The change in volume per atom and distance to the site's neighbours of point defects in crystals that contain oxygen from calculation

Here we turn to 10 point defects in crystals that contain oxygen. Their change in volume per atom and distance to the site's neighbours, as listed in the table, come from calculations with MACE-MPA-0 performed in MACE.

```
crystal,crystal structure,defect,change in volume (%),mean distance to neighbours (Å)
MnSiO4,Cmmm,"Al-doped, cell of 36 atoms",-0.79,1.892
TaFePb2O6,Fm-3m,"Zr-doped, cell of 40 atoms",1.97,2.093
MgCdSn2O6,R3,25% Al,-3.41,1.978
CaO,rock salt,"Ge-doped, cell of 54 atoms",3.46,2.667
SiGeN2O,P2_1,25% As,4.15,2.338
LaTaO4,Cmc2_1,"Cl-doped, cell of 24 atoms",4.20,2.489
SnO2,Cmmm,"25% P, −2.4% biaxial strain in the (110) plane",23.75,2.638
GeO2,P4_2/mnm,"N-doped, cell of 24 atoms",0.60,1.884
ZrHfO4,P-4m2,"Sc-doped, cell of 24 atoms",0.78,2.123
Si3GeO8,P2/m,12.5% N,1.75,1.829
```

The distance to the site's neighbours ranges from 1.829 Å for Si3GeO8 with 12.5% N to 2.667 Å for Ge-doped CaO. A larger distance to the site's neighbours generally goes along with a larger change in volume per atom in this table. The tendency is not without exceptions. Thus MgCdSn2O6 with 25% Al has a larger distance to the site's neighbours than Si3GeO8 with 12.5% N (1.978 Å against 1.829 Å), yet its change in volume per atom is smaller: -3.41 % compared with 1.75 %. A further exception is provided by Ge-doped CaO and Cl-doped LaTaO4. Although Ge-doped CaO has the larger distance to the site's neighbours (2.667 Å against 2.489 Å), its change in volume per atom is smaller than that of Cl-doped LaTaO4 (3.46 % against 4.20 %). Similar as they are in distance to the site's neighbours (2.667 Å for Ge-doped CaO, 2.638 Å for SnO2 with 25% P), these two crystals are far apart in change in volume per atom (3.46 % and 23.75 %).